## Computed defect formation energy and maximum gap near the Fermi level of point defects in crystals that contain selenium

Tabulated are calculated defect formation energy and maximum gap near the Fermi level (PBE+D3(BJ), VASP) for 11 point defects in crystals that contain selenium.

| crystal | crystal structure | defect | defect formation energy (eV) | max. gap near the Fermi level (eV) |
|---|---|---|---|---|
| WMoSe2S2 | P3m1 | Mo-on-W antisite, cell of 24 atoms | -0.300 | 0.727 |
| W2MoSe2S4 | P3m1 | Mo-on-W antisite (site 1 of 2), cell of 36 atoms | -0.302 | 0.693 |
| GaSe | R3m | Ga vacancy (site 1 of 2), −1% biaxial strain in the (0001) plane, cell of 27 atoms | 2.555 | 0.657 |
| HfSe2 | CdI2 type | Se vacancy, −0.5% biaxial strain in the (0001) plane, cell of 26 atoms | 3.494 | 0.640 |
| MoSe2 | P6_3/mmc | H interstitial, cell of 25 atoms | 0.994 | 0.528 |
| W2Mo2Se3S5 | Pm | Se-on-Mo antisite (next to 5 S and 1 Se), cell of 24 atoms | 5.964 | 0.500 |
| Mo2TeSe2S | P3m1 | Se-on-Te antisite, cell of 24 atoms | -0.784 | 0.433 |
| Ga3InTeSe3 | P1 | Se-on-Te antisite (site 1 of 2), cell of 32 atoms | -0.496 | 0.371 |
| Ga3InTe2Se2 | P3m1 | Ga interstitial, cell of 33 atoms | 1.210 | 0.362 |
| Sb2Te2Se | P1 | Te vacancy (site 2 of 4), cell of 29 atoms | 1.624 | 0.331 |
| GaInSe2 | R3m | In interstitial, −1.6% biaxial strain in the (0001) plane, cell of 29 atoms | 2.142 | 0.260 |

Here the defect formation energy does not follow the maximum gap near the Fermi level in any evident way. The maximum gap near the Fermi level ranges from 0.260 eV for the In interstitial in GaInSe2 to 0.727 eV for the Mo-on-W antisite in WMoSe2S2.

Energies are given for neutral defects, referenced to the pure elements for exchanged atoms.